## Table of density, mean nearest-neighbour distance and density of states near the Fermi level for crystals that contain lead

This page collects the calculated density, mean nearest-neighbour distance and density of states near the Fermi level of 8 crystals that contain lead, obtained with revPBE in VASP.

```
crystal    structure  density (g/cm³)  mean nearest-neighbour distance (Å)  DOS within 0.2 eV of the Fermi level (states/eV per atom)
VSnPbC          Pmm2              6.7                               2.2662                                                      0.618
Zn2PbSe2S      P-3m1              6.6                               2.7531                                                      0.053
Ge2Sn3Pb        P3m1              5.7                               2.7889                                                      0.203
SnPbBiP          R3m              6.5                               2.8348                                                      0.440
SnPbBiAs         R3m              6.7                               2.9012                                                      0.464
Hg2PbSe2S      P-3m1              8.5                               2.9267                                                      0.167
SnPbBiSb         R3m              7.6                               3.1904                                                      0.487
CaPb2       P6_3/mmc              7.4                               3.3741                                                      0.419
```

Of all entries, VSnPbC has the highest density of states near the Fermi level (0.618 states/eV per atom) and Zn2PbSe2S the lowest density of states near the Fermi level (0.053 states/eV per atom). No clear trend connects density with density of states near the Fermi level in this table. With one element replaced by the next in its group, the density of states near the Fermi level goes up each time: SnPbBiP 0.440 states/eV per atom, SnPbBiAs 0.464 states/eV per atom, SnPbBiSb 0.487 states/eV per atom.